We used Quantum ESPRESSO with PBEsol to calculate the mean nearest-neighbour distances of 11 crystals of space group I-42m, and the table summarizes what came out. The mean atomic mass needs no calculation, as it follows from the formula alone.

```
crystal       mean atomic mass (u)  mean nearest-neighbour distance (Å)
Hg4Te3S                      152.2                               2.6663
CdCu2SnSe4                    84.3                               2.4484
Ga3InAs4                      78.0                               2.4745
Cu2HgSnS4                     71.8                               2.3359
BaRu2PbO6                     64.3                               2.1186
TaCu3S4                       62.5                               2.2663
Sc2GaInCd2C4                  54.7                               2.3105
BaSrZr2O6                     50.3                               2.2113
TiSn3O8                       44.3                               1.9640
K3NbO8                        28.2                               1.8290
Al4CSN2                       22.5                               1.9763
```

The mean atomic mass tends to follow the mean nearest-neighbour distance, being higher for most crystals whose mean nearest-neighbour distance is larger. Sc2GaInCd2C4 and BaRu2PbO6 run against this tendency. Although the mean nearest-neighbour distance of Sc2GaInCd2C4 is larger, 2.3105 Å as against 2.1186 Å, its mean atomic mass (54.7 u) is lower than that of BaRu2PbO6 (64.3 u). Hg4Te3S stands out with the largest mean nearest-neighbour distance, 2.6663 Å, whereas the smallest value, 1.8290 Å, is found for K3NbO8.

These calculations do not establish that all the crystals can be made, and some of them exist only on paper.